This table holds calculated values of density of states near the Fermi level and change in volume per atom for 13 point defects in crystals that contain platinum. The calculations used rev-vdW-DF2 and were run in Quantum ESPRESSO.

| crystal | crystal structure | defect | DOS within 0.4 eV of the Fermi level (states/eV per atom) | change in volume (%) |
|---|---|---|---|---|
| PtWTeS3 | P3m1 | Ta-doped, cell of 24 atoms | 0.6 | 0.6 |
| PdPtTe2 | R3m | 25% As | 0.5 | -4.4 |
| ZrTiPt2Te8 | P2/m | 12.5% Bi | 0.5 | 0.9 |
| Pt2Se3S | P3m1 | 16.7% Br | 0.4 | 2.4 |
| TiPtTe2Se2 | Pm | S-doped, cell of 24 atoms | 0.3 | -0.6 |
| Pt3Te2Se2S2 | P3m1 | As-doped, cell of 36 atoms | 0.3 | -0.4 |
| PtSnTe2S2 | P2/m | 12.5% Br | 0.3 | 0.1 |
| HfPtSe4 | P-3m1 | 6.25% Sb | 0.3 | -0.1 |
| Pt3Se5S | P3m1 | 20% Sb | 0.3 | 1.4 |
| PdPtS4 | P2/m | Sb-doped, cell of 24 atoms | 0.3 | 4.0 |
| Pt5Se7S3 | P3m1 | Bi-doped, cell of 45 atoms | 0.3 | 0.5 |
| PtSe2 | CdI2 type | Al-doped, cell of 27 atoms | 0.2 | 1.3 |
| TiPtSe2S2 | P-3m1 | Sc-doped, cell of 24 atoms | 0.2 | -0.1 |

Knowing the change in volume per atom of a crystal here says little about its density of states near the Fermi level.